Here we give the Fermi velocity and maximum atomic spin moment for 10 crystals of space group Cmmm. These are calculated values, obtained with LDA in FLEUR. The crystal structures used here had been relaxed beforehand with PBE. Keep in mind that the mean atomic mass is taken from the formula and is not an output of the calculations.

```
crystal  mean Fermi velocity (×10⁵ m/s)  max. spin moment of an atom (μB)  mean atomic mass (u)
MnW                               4.266                              1.33                119.39
Fe2NiPt                           3.818                              2.67                 91.37
NbMn                              3.568                              0.47                 73.92
TaMn                              3.554                              0.37                117.94
Co2PdPt                           3.050                              1.84                104.84
Co2NiPt                           2.983                              1.69                 92.91
Co2PtRh                           2.889                              1.71                103.96
CoAg                              2.828                              1.76                 83.40
AlCoCu2                           2.726                              1.23                 53.25
Ni3Pd                             2.533                              0.65                 70.62
```

Fe2NiPt has the largest maximum atomic spin moment in the set, at 2.67 μB, while the smallest maximum atomic spin moment belongs to TaMn, at 0.37 μB. No clear relation between maximum atomic spin moment and mean atomic mass shows up in this table. Among the crystals that contain platinum, 4 in number, the mean maximum atomic spin moment is 1.98 μB, against 0.97 μB among the others.